# Computed Debye temperature, bulk modulus and Young's modulus for crystals of space group I4/mmm

Here we collect Debye temperature, bulk modulus and Young's modulus of 8 crystals of space group I4/mmm, each value calculated with LDA using the unnamed plane-wave code.

```
crystal	elastic Debye temperature (K)	bulk modulus (GPa)	Young's modulus (GPa)
WSi2	625	239	478.79
WGe2	468	200	362.10
Hf4CN2	433	241	329.65
Ba2SrCaTi4O12	661	199	288.67
AlFe7	547	228	277.65
Cr2Pd5Pt	393	234	263.69
Sn2Pb2Se3S	237	60	83.76
Hg3TeS2	188	77	66.75
```

The table shows the Young's modulus mostly following the Debye temperature: higher Debye temperature, higher Young's modulus. Compare Ba2SrCaTi4O12 with WGe2: the Debye temperature of Ba2SrCaTi4O12 is higher (661 K against 468 K), and still its Young's modulus is lower, at 288.67 GPa against 362.10 GPa. WSi2 has the highest Young's modulus in the table, at 478.79 GPa, and Hg3TeS2 the lowest, at 66.75 GPa.